### Calculated Young's modulus, formation energy and mean nearest-neighbour distance for crystals of space group P4/mmm

I ran SevenNet-0 calculations in SevenNet 0.13.0 for 19 crystals of space group P4/mmm and collected their Young's modulus, formation energy and mean nearest-neighbour distance in the table below.

<table>
<tr><th>crystal</th><th>Young's modulus (GPa)</th><th>formation energy (eV/atom)</th><th>mean nearest-neighbour distance (Å)</th></tr>
<tr><td>Ag6AuPd</td><td>51</td><td>−0.052</td><td>2.91</td></tr>
<tr><td>ZrHfPb2O6</td><td>193</td><td>−2.494</td><td>2.25</td></tr>
<tr><td>TiPbSeO2</td><td>135</td><td>−1.596</td><td>2.28</td></tr>
<tr><td>NbMo3</td><td>111</td><td>−0.136</td><td>2.77</td></tr>
<tr><td>HfTa3O8</td><td>204</td><td>−2.666</td><td>2.17</td></tr>
<tr><td>Ba2GaAuO4</td><td>102</td><td>−1.686</td><td>2.31</td></tr>
<tr><td>BaSnSO2</td><td>136</td><td>−1.635</td><td>2.40</td></tr>
<tr><td>ZrSnPb2O6</td><td>192</td><td>−1.915</td><td>2.24</td></tr>
<tr><td>BaSrRu2O6</td><td>139</td><td>−1.763</td><td>2.17</td></tr>
<tr><td>LaLuGa2O6</td><td>129</td><td>−2.510</td><td>2.07</td></tr>
<tr><td>NiPt</td><td>194</td><td>−0.107</td><td>2.64</td></tr>
<tr><td>NaInSe</td><td>16</td><td>−0.470</td><td>2.88</td></tr>
<tr><td>BeFeNi2</td><td>81</td><td>−0.205</td><td>2.34</td></tr>
<tr><td>LaTiSeO2</td><td>121</td><td>−2.357</td><td>2.30</td></tr>
<tr><td>CaCuSe2</td><td>27</td><td>−0.869</td><td>2.60</td></tr>
<tr><td>KBaI2Br</td><td>14</td><td>−1.795</td><td>3.49</td></tr>
<tr><td>K2TaNbO6</td><td>266</td><td>−2.586</td><td>2.19</td></tr>
<tr><td>TiSnPb2O6</td><td>217</td><td>−1.857</td><td>2.16</td></tr>
<tr><td>TiNbAl2Ru4</td><td>163</td><td>−0.713</td><td>2.64</td></tr>
</table>

I get the highest Young's modulus for K2TaNbO6, at 266 GPa, and the lowest Young's modulus for KBaI2Br, at 14 GPa. Sorting by mean nearest-neighbour distance roughly reverses the order by Young's modulus, since larger mean nearest-neighbour distances tend to come with lower Young's moduli.

NiPt and LaLuGa2O6 go against this. NiPt has the larger mean nearest-neighbour distance of the two, 2.64 Å compared with 2.07 Å, but its Young's modulus, 194 GPa, is higher than the 129 GPa of LaLuGa2O6. Averaged over the 11 crystals that contain oxygen, the Young's modulus is 167 GPa. For the rest it is 82 GPa. For CaCuSe2 I get a mean nearest-neighbour distance of 2.60 Å and for TiNbAl2Ru4 one of 2.64 Å, so nearly the same. Their Young's moduli, 27 GPa and 163 GPa, are clearly apart.